## Minimum direct gap and mean nearest-neighbour distance of crystals of four elements: calculated values

For 20 crystals of four elements, the minimum direct gap and mean nearest-neighbour distance given here were obtained from calculations with HSE06+D3, performed in VASP.

```
crystal      structure  minimum direct gap (eV)  mean nearest-neighbour distance (Å)
Bi3SbTe4Se2         Pm                     0.57                                2.993
Hf2TiSe5S         P3m1                     0.83                                2.594
Sc3SbTe4Se2         Pm                     1.27                                2.784
H3C4S3N         P2_1/c                     1.47                                1.347
Bi6Te3Se4S2         Cm                     1.57                                2.880
AlSnPS            P3m1                     1.82                                2.420
Hf2Sn2SeS7        P3m1                     2.12                                2.558
HC4BrN             P-1                     2.32                                1.338
H2C5S2N2        P2_1/c                     2.51                                1.302
Mg2Sc2Te2S3      P-3m1                     2.72                                2.549
H4C9N2O           C2/m                     2.89                                1.199
Mg2Ga2Te2S3      P-3m1                     2.92                                2.428
TiN2O6F2         P-3m1                     3.01                                1.387
RuC3Br2O3         C2/m                     3.59                                1.536
TeH4CN2           Pnma                     3.75                                1.188
H5C5N3O            P-1                     3.93                                1.144
H4SeCN2       P2_12_12                     4.38                                1.158
H4SeCN2        P-42_1m                     4.70                                1.159
H4CN2O            Pnma                     6.91                                1.074
SiH9C3Cl        P2_1/m                     7.24                                1.218
```

The mean nearest-neighbour distance and the minimum direct gap vary largely in opposite directions: a larger mean nearest-neighbour distance usually coincides with a smaller minimum direct gap. A counterexample is provided by Mg2Sc2Te2S3 and H3C4S3N. With a mean nearest-neighbour distance of 2.549 Å, Mg2Sc2Te2S3 exceeds the 1.347 Å of H3C4S3N in this respect, yet its minimum direct gap is larger: 2.72 eV, as opposed to 1.47 eV for H3C4S3N. Another exception concerns Mg2Ga2Te2S3, whose mean nearest-neighbour distance of 2.428 Å is larger than the 1.338 Å of HC4BrN, while its minimum direct gap of 2.92 eV is nonetheless larger than the 2.32 eV of HC4BrN.